## Crystals that contain selenium and their effective electron mass and effective hole mass

The effective electron mass and effective hole mass of 11 crystals that contain selenium were calculated with PBE in CP2K 2026.2, and the results are collected in the following table. The calculations were performed on structures relaxed beforehand with PBEsol. Of the quantities in the table, the mean atomic mass alone is fixed by the formula and is not a calculated result.

```json
[
  {"crystal": "Zr2HfSnSe2O6", "structure": "Fmm2", "electron mass (mₑ)": 0.394, "mean atomic mass (u)": 61, "hole mass (mₑ)": 0.73},
  {"crystal": "MgSc2Se4", "structure": "spinel", "electron mass (mₑ)": 0.407, "mean atomic mass (u)": 61, "hole mass (mₑ)": 0.40},
  {"crystal": "MgZn5Se6", "structure": "R3", "electron mass (mₑ)": 0.112, "mean atomic mass (u)": 69, "hole mass (mₑ)": 0.30},
  {"crystal": "NaLiIn2Se4", "structure": "I-4", "electron mass (mₑ)": 0.215, "mean atomic mass (u)": 72, "hole mass (mₑ)": 0.49},
  {"crystal": "Al3InCd2Se8", "structure": "C2", "electron mass (mₑ)": 0.170, "mean atomic mass (u)": 75, "hole mass (mₑ)": 0.39},
  {"crystal": "Sr3GeSe4", "structure": "Pm-3m", "electron mass (mₑ)": 0.152, "mean atomic mass (u)": 81, "hole mass (mₑ)": 0.15},
  {"crystal": "TaCu2AgSe4", "structure": "P-42m", "electron mass (mₑ)": 0.973, "mean atomic mass (u)": 91, "hole mass (mₑ)": 0.63},
  {"crystal": "LiIn2AuSe4", "structure": "I-4", "electron mass (mₑ)": 0.057, "mean atomic mass (u)": 94, "hole mass (mₑ)": 0.17},
  {"crystal": "SrWSe4", "structure": "I4_1/a", "electron mass (mₑ)": 0.783, "mean atomic mass (u)": 98, "hole mass (mₑ)": 1.01},
  {"crystal": "TaAg3Se4", "structure": "P-43m", "electron mass (mₑ)": 0.510, "mean atomic mass (u)": 103, "hole mass (mₑ)": 0.62},
  {"crystal": "GaTlTeSe", "structure": "P4/mbm", "electron mass (mₑ)": 0.405, "mean atomic mass (u)": 120, "hole mass (mₑ)": 0.44}
]
```

Effective hole mass and effective electron mass are positively correlated in this set: crystals whose effective hole mass is larger mostly have a larger effective electron mass. The trend does not hold for Zr2HfSnSe2O6 and MgSc2Se4. Although the effective hole mass of Zr2HfSnSe2O6, 0.73 mₑ, is larger than that of MgSc2Se4, 0.40 mₑ, the effective electron mass of Zr2HfSnSe2O6 (0.394 mₑ) is smaller than that of MgSc2Se4 (0.407 mₑ).

Calculations such as these cannot establish that every crystal listed can be made. Some of them exist only on paper.